In this experiment 7 indium vacancies were calculated with PBE+D3(BJ) in GPAW 26.7.0, and their maximum gap near the Fermi level and defect formation energy are set out below.

```
crystal     crystal structure                                                                defect  max. gap near the Fermi level (eV)  defect formation energy (eV)
GaInSeS                  P3m1                   In vacancy (next to 1 Ga and 3 S), cell of 31 atoms                                0.53                          3.34
In4Se3S                  P3m1                            In vacancy (site 1 of 4), cell of 31 atoms                                0.23                          2.83
GaInSe2                 P-6m2                                          In vacancy, cell of 31 atoms                                0.33                          2.58
Ga2In2SeS3               P3m1                   In vacancy (next to 1 Ga and 3 S), cell of 31 atoms                                0.80                          2.58
In2SeS                    R3m                  In vacancy (next to 1 In and 3 Se), cell of 27 atoms                                0.90                          2.58
GaIn3Se4                 P3m1                            In vacancy (site 1 of 3), cell of 31 atoms                                0.25                          2.57
GaInTeSe                  R3m  In vacancy, +1% biaxial strain in the (0001) plane, cell of 27 atoms                                0.27                          2.13
```

The defect formation energy and the maximum gap near the Fermi level show no evident connection here. The In vacancy in GaInSeS shows the highest defect formation energy in the table (3.34 eV), the In vacancy in GaInTeSe the lowest (2.13 eV).